This report covers 8 crystals that contain lead. Their effective hole mass and minimum direct gap were obtained from PBEsol calculations carried out in FLEUR MaX-R8.1 and are given in the following table. Before the present calculations, PBE had been used to relax the crystal structures.

| crystal | structure | hole mass (mₑ) | minimum direct gap (eV) |
|---|---|---|---|
| Ca2PbF6 | P-3m1 | 4.9 | 4.932 |
| PbClF | P6_3/mmc | 1.0 | 3.518 |
| GePbI4 | C2/m | 0.7 | 1.369 |
| Ti2SnPbO6 | P4/mmm | 0.4 | 1.289 |
| Tl2SnPbI6 | P4/m | 0.2 | 1.034 |
| Cs2SnPbI6 | P4/m | 0.2 | 0.987 |
| Pb3SeS2 | I4/mmm | 0.1 | 0.340 |
| Pb2SeS | Pmm2 | 0.1 | 0.379 |

Where the minimum direct gap is larger, the effective hole mass is usually larger too. At the upper end of the range, Ca2PbF6 reaches a minimum direct gap of 4.932 eV. At the lower end stands Pb3SeS2, with 0.340 eV.

Calculations of this type do not indicate whether each of these crystals can be synthesised. Some are known only on paper.